### Defect formation energy and gap between filled and empty levels, point defects in crystals that contain gallium

Calculated defect formation energy and gap between filled and empty levels for 10 point defects in crystals that contain gallium. Method PBEsol, program Quantum ESPRESSO.

```
crystal,crystal structure,defect,defect formation energy (eV),gap between filled and empty levels (eV)
GaInN2,P3m1,"Ga vacancy (site 2 of 2), +2.4% biaxial strain in the (0001) plane, cell of 31 atoms",6.791,0.00
AlGaAsP,P3m1,"P-on-As antisite, cell of 36 atoms",-0.299,1.04
Ga5InAs4P2,Pm,"As vacancy (site 1 of 4), cell of 23 atoms",2.525,0.00
GaIn5As2P4,Cm,"As vacancy (next to 4 In), cell of 23 atoms",2.248,0.00
Al2Ga9InN12,Cm,"N vacancy (site 1 of 8), cell of 23 atoms",3.728,0.00
GaAlP2,P-4m2,"H interstitial, cell of 33 atoms",1.757,0.00
GaInP2,R3m,"P-on-In antisite, cell of 28 atoms",1.686,0.32
AlGaIn2N4,P3m1,"Ga-on-In antisite (site 2 of 2), cell of 32 atoms",-1.276,0.66
AlGa2P3,P3m1,"P-on-Al antisite (site 2 of 2), cell of 36 atoms",2.826,0.10
GaP,R-3m,"P-on-Ga antisite, +0.75% biaxial strain in the (0001) plane, cell of 28 atoms",1.474,0.13
```

Crystals with a higher defect formation energy mostly have a smaller gap between filled and empty levels. The P-on-Al antisite in AlGa2P3 vs the H interstitial in GaAlP2: the defect formation energy of the P-on-Al antisite in AlGa2P3 is higher (2.826 eV vs 1.757 eV), its gap between filled and empty levels larger (0.10 eV vs 0.00 eV). Contrary to the trend. Defect energies: neutral defects, atoms exchanged with the pure elements.